Table of density and mean nearest-neighbour distance for crystals of three elements

For 14 crystals of three elements, the density and mean nearest-neighbour distance were computed with SevenNet-0+D3(BJ), using SevenNet 0.13.0. The results are given in the table. The mean atomic mass is included for reference. It is fixed by the formula, not computed.

```
crystal          structure  density (g/cm³)  mean nearest-neighbour distance (Å)  mean atomic mass (u)
LaPtBi        half-Heusler            11.07                                 2.98                   181
BiSbSe3             P2_1/m             6.90                                 2.81                   114
ZnCd2Te3             I-4m2             5.76                                 2.74                   112
Sb4Se5S             Pmn2_1             5.90                                 2.69                    91
CsPb2Cl5            I4/mcm             4.93                                 2.92                    91
CsGeCl3                R3m             3.41                                 2.71                    62
Sb3S3O2             I4/mmm             5.43                                 2.34                    62
GaInP2              Pmn2_1             4.52                                 2.40                    62
RbNbO3                 R3m             5.41                                 2.10                    45
AlGa3P4              P-43m             3.70                                 2.35                    45
Zn2SnO4             spinel             6.30                                 2.03                    45
SrTiO3    cubic perovskite             5.07                                 2.12                    37
V4Cu2O11              C2/m             4.43                                 1.77                    30
TiSi3O8               C2/m             4.23                                 1.79                    22
```

The mean atomic mass and the mean nearest-neighbour distance tend to go together in this table: a higher mean atomic mass usually comes with a larger mean nearest-neighbour distance. The trend does not hold for Zn2SnO4 and SrTiO3. The mean atomic mass is 45 u for Zn2SnO4 and 37 u for SrTiO3, while the mean nearest-neighbour distance is 2.03 Å and 2.12 Å respectively, so the mean nearest-neighbour distance of Zn2SnO4 is smaller. Of all the crystals listed, LaPtBi has the largest mean nearest-neighbour distance, at 2.98 Å. The smallest value belongs to V4Cu2O11, at 1.77 Å.